The table lists the band gap, mean nearest-neighbour distance and density of 11 crystals that contain chlorine. All values were calculated with vdW-DF-cx in SIESTA 5.4.2.

\begin{tabular}{lrrrr}
\hline
crystal & structure & band gap (eV) & mean nearest-neighbour distance (Å) & density (g/cm³) \\
\hline
SnCl4 & P2/c & 1.969 & 2.44 & 3.214 \\
AlCuAsCl & R3m & 1.365 & 2.36 & 3.794 \\
MgCl2 & P6\_3/mmc & 3.444 & 2.45 & 1.982 \\
Rb2SeCl6 & Fm-3m & 2.129 & 2.70 & 3.084 \\
Ag2BrCl & P4/mmm & 0.790 & 2.81 & 6.139 \\
HfTi3N4Cl4 & Cmm2 & 0.801 & 2.16 & 4.147 \\
Mn2PCl & P4mm & 0.000 & 2.37 & 3.933 \\
ZrCl4 & P2/c & 3.465 & 2.39 & 2.845 \\
AlAgNCl & R3m & 0.000 & 2.09 & 3.923 \\
NaCl & rock salt & 5.213 & 2.84 & 2.120 \\
PdBrCl & P3m1 & 0.000 & 2.57 & 5.650 \\
\hline
\end{tabular}

A higher density tended to go with a smaller band gap in this table. An example that did not follow was Ag2BrCl against Mn2PCl. The density was 6.139 g/cm³ for Ag2BrCl and 3.933 g/cm³ for Mn2PCl, yet the band gap of Ag2BrCl (0.790 eV) was larger than that of Mn2PCl (0.000 eV).